# Films with (110) faces that contain oxygen: calculated mean nearest-neighbour distance and surface energy

This table contains 9 films with (110) faces that contain oxygen. Their mean nearest-neighbour distance and surface energy were computed in SevenNet with SevenNet-0+D3(BJ).

| crystal | crystal structure | film | mean nearest-neighbour distance (Å) | surface energy (J/m²) |
|---|---|---|---|---|
| SiCO4(110) | C222_1 | 4.4 Å | 1.4378 | 0.6 |
| SiO2(110) | C222_1 | 4.3 Å | 1.6327 | 0.7 |
| SiGeO4(110) | C222_1 | 5.0 Å | 1.6658 | 0.7 |
| Mg2As2O7(110) | C2/m | 10.2 Å | 1.7682 | 0.7 |
| TiO2(110) | P4_2/mnm | 13.0 Å | 1.8744 | 0.8 |
| LaOF(110) | half-Heusler | 6.1 Å | 2.4023 | 1.0 |
| ZnO(110) | zinc blende | 4.8 Å | 1.9119 | 1.2 |
| SrO(110) | rock salt | 5.4 Å | 2.5225 | 1.5 |
| Al2O3(110) | C2/m | 8.6 Å | 1.7666 | 2.2 |

Crystals with a higher surface energy tend to have a larger mean nearest-neighbour distance as well. An exception is found in Al2O3(110) and LaOF(110): the surface energy of Al2O3(110) is higher (2.2 J/m² against 1.0 J/m²), yet its mean nearest-neighbour distance is smaller (1.7666 Å against 2.4023 Å). For SrO(110) a mean nearest-neighbour distance of 2.5225 Å was obtained, the largest in the set, and for SiCO4(110) one of 1.4378 Å, the smallest.